# Defect formation energy and maximum gap near the Fermi level of point defects in crystals that contain gallium

Below are 11 point defects in crystals that contain gallium with their defect formation energy and maximum gap near the Fermi level. The values come from PBEsol calculations run in Quantum ESPRESSO.

| crystal | crystal structure | defect | defect formation energy (eV) | max. gap near the Fermi level (eV) |
|---|---|---|---|---|
| Al2GaN3 | Cm | N vacancy (site 1 of 6), cell of 35 atoms | 4.37 | 2.46 |
| ScGa2InO6 | P3m1 | O vacancy (next to 1 Ga and 3 In), cell of 29 atoms | 4.29 | 0.96 |
| Ga5InN6 | P3m1 | N vacancy (site 1 of 6), cell of 35 atoms | 3.11 | 0.96 |
| AlGa4In3N8 | Pm | In interstitial, cell of 33 atoms | 6.31 | 0.83 |
| Sc5GaN6 | C2/m | Sc vacancy (site 1 of 3), cell of 35 atoms | 9.50 | 0.73 |
| AlGa3P4 | P-43m | P-on-Ga antisite, cell of 32 atoms | 2.65 | 0.57 |
| AlGaIn4As2P4 | C222 | Ga-on-In antisite (site 1 of 2), cell of 24 atoms | -0.25 | 0.54 |
| GaAlSb2 | Pm | Li interstitial, cell of 25 atoms | -0.13 | 0.42 |
| GaInN2 | R3m | Ga-on-In antisite, cell of 28 atoms | -1.41 | 0.32 |
| GaInCu2Te4 | I-4 | In interstitial, cell of 33 atoms | 1.58 | 0.32 |
| GaInCu2O4 | P-3m1 | Cu interstitial, cell of 33 atoms | 2.73 | 0.22 |

The N vacancy in Al2GaN3 has the largest maximum gap near the Fermi level in the table, 2.46 eV. The smallest maximum gap near the Fermi level belongs to the Cu interstitial in GaInCu2O4, at 0.22 eV. As a rule here, the maximum gap near the Fermi level is larger in crystals whose defect formation energy is higher. Compare the Cu interstitial in GaInCu2O4 with the Ga-on-In antisite in AlGaIn4As2P4. With 2.73 eV against -0.25 eV, the Cu interstitial in GaInCu2O4 has the higher defect formation energy. Its maximum gap near the Fermi level, however, is smaller, at 0.22 eV against 0.54 eV. The 5 crystals that contain nitrogen have a mean maximum gap near the Fermi level of 1.06 eV. For the others, the mean is 0.51 eV. The defects carry no charge. Atoms removed or added are exchanged with the pure elements.